## Volume per atom and minimum direct gap of crystals of space group Pmmm that contain fluorine

So what we're looking at is volume per atom and minimum direct gap for 10 crystals of space group Pmmm that contain fluorine, all calculated with PBE in VASP.

```
crystal   volume per atom (Å³)  minimum direct gap (eV)
CsPbIF2                 32.353                      3.1
CsCdIF2                 27.898                      2.3
Ba3HfF10                15.986                      5.3
ZrPb3F10                14.585                      3.5
SnPb3F10                14.543                      2.7
HfPb3F10                14.497                      3.5
TiPb3F10                14.079                      2.0
HfSn3F10                14.020                      2.4
Sr3HfF10                13.886                      5.2
HfGe3F10                12.474                      3.0
```

Volume per atom and minimum direct gap don't seem to be connected in any clear way for these crystals. So two crystals can match in volume per atom and still differ in minimum direct gap: HfSn3F10 and Sr3HfF10 have 14.020 Å³ and 13.886 Å³, but 2.4 eV and 5.2 eV. For volume per atom, the two ends are CsPbIF2 at 32.353 Å³ and HfGe3F10 at 12.474 Å³. Now follow one series down a group of the periodic table: HfGe3F10 12.474 Å³, HfSn3F10 14.020 Å³, HfPb3F10 14.497 Å³. The volume per atom goes up at each step.